Minimum direct gap and density for crystals of space group Fdd2

For 6 crystals of space group Fdd2, the table lists minimum direct gap and density as calculated at the PBE level in the unnamed plane-wave code. Unlike the other columns, the mean atomic mass is fixed by the formula.

```
crystal  minimum direct gap (eV)  mean atomic mass (u)  density (g/cm³)
Al2O3                       4.33                    20            3.934
RbPH2O4                     5.19                    23            2.690
Ag2O3                       0.62                    53            6.612
Sb2O3                       3.60                    58            3.616
Ba3P4                       0.49                    77            4.174
Bi2O3                       2.39                    93            8.333
```

- Of all entries, RbPH2O4 shows the largest minimum direct gap (5.19 eV) and Ba3P4 the smallest (0.49 eV).
- On the whole, the density falls as the minimum direct gap rises, though not for every pair.
- Bi2O3 goes against this. Its minimum direct gap is larger than that of Ba3P4 (2.39 eV against 0.49 eV), yet its density is higher (8.333 g/cm³ against 4.174 g/cm³).